The table lists the maximum zone-centre phonon frequency without LO shift, transverse speed of sound, elastic constant C11 and elastic constant C12 of 19 crystals of four elements. All values were calculated with PBEsol in VASP.

```
crystal	max. phonon at Γ, no LO shift (cm⁻¹)	transverse speed of sound (km/s)	C11 (GPa)	C12 (GPa)
Al2InAs2P (I-4m2)	397.13	2.95	128.26	33
CsMg4As2P (P4/mmm)	317.97	2.50	83.04	15
BeAg2PbS4 (I-42m)	564.50	1.77	75.97	55
Cs2AgBiBr6 (Fm-3m)	174.95	1.38	46.04	17
LiAlGeO4 (I-4)	815.08	3.22	81.53	34
CaTaNO2 (P4/mmm)	660.55	4.18	460.19	83
ScGa2InO6 (P-3m1)	664.78	3.72	293.61	155
MgZn3Te2Se2 (P3m1)	321.88	2.00	78.25	38
MgZrGaRu (F-43m)	282.63	2.40	156.70	119
MgZnAl4Te8 (F-43m)	323.54	2.03	67.64	44
Ga2InB2N5 (I-4m2)	975.67	4.63	426.37	68
Y2ScGaN4 (P-42m)	595.01	2.60	174.23	115
Cs2MgS2O6 (R-3m)	918.28	2.33	114.20	37
MgSnB2O6 (R-3)	1228.54	4.33	331.04	104
Nb4AlSiN2 (P-6m2)	601.12	3.70	291.77	148
Ca2ZrTiO6 (P4mm)	821.77	3.12	241.38	77
NaAsTeSe (R3m)	210.23	2.12	82.80	23
VWSi2Ge2 (P4/mmm)	388.00	4.19	321.61	142
K2SrSb2O7 (I4/mmm)	739.38	3.29	241.54	43
```

The elastic constant C12 ranges from 15 GPa for CsMg4As2P to 155 GPa for ScGa2InO6. As a rule, a higher elastic constant C12 goes with a higher elastic constant C11 in this table.

An exception is BeAg2PbS4. Its elastic constant C12 of 55 GPa is higher than the 33 GPa of Al2InAs2P. Its elastic constant C11 of 75.97 GPa is lower than the 128.26 GPa of Al2InAs2P. Split the table into two groups. The 3 crystals that contain caesium have a mean elastic constant C12 of 23 GPa. The rest have a mean of 80 GPa.